# Computed distance to the site's neighbours and change in volume per atom for a set of point defects in crystals that contain silicon

Each of the 10 point defects in crystals that contain silicon in this table has its distance to the site's neighbours and change in volume per atom from a PET-OMat-S calculation run in UPET.

```
crystal     crystal structure                                            defect  mean distance to neighbours (Å)  change in volume (%)
Ti10Si3Ge3              P-62m                        Ni-doped, cell of 32 atoms                            2.722                  -0.4
Co4SiGe3                   R3  6.25% Zn, +1% biaxial strain in the (0001) plane                            2.680                   1.2
PdPtSi2                P2_1/m   12.5% Ge, −3% biaxial strain in the (010) plane                            2.660                   1.0
LaIrSi3                  I4mm                        Al-doped, cell of 25 atoms                            2.639                   0.8
Si7Ge4Sn                   Cm                        In-doped, cell of 36 atoms                            2.556                   1.5
Ba2AgSi3                 Fddd                        Ga-doped, cell of 24 atoms                            2.508                   0.9
Si7C                       R3                        As-doped, cell of 32 atoms                            2.459                   3.9
Si2GeC                   Pmm2                        Ga-doped, cell of 32 atoms                            2.408                  -0.3
SiSn2C                   P3m1                                             25% N                            2.346                   0.8
Zn2SiO4                 I-42d                         B-doped, cell of 42 atoms                            1.531                  -4.0
```

No other crystal in the table reaches the change in volume per atom of As-doped Si7C, 3.9 %, and none falls below that of B-doped Zn2SiO4, -4.0 %. Knowing the distance to the site's neighbours of a crystal here says little about its change in volume per atom.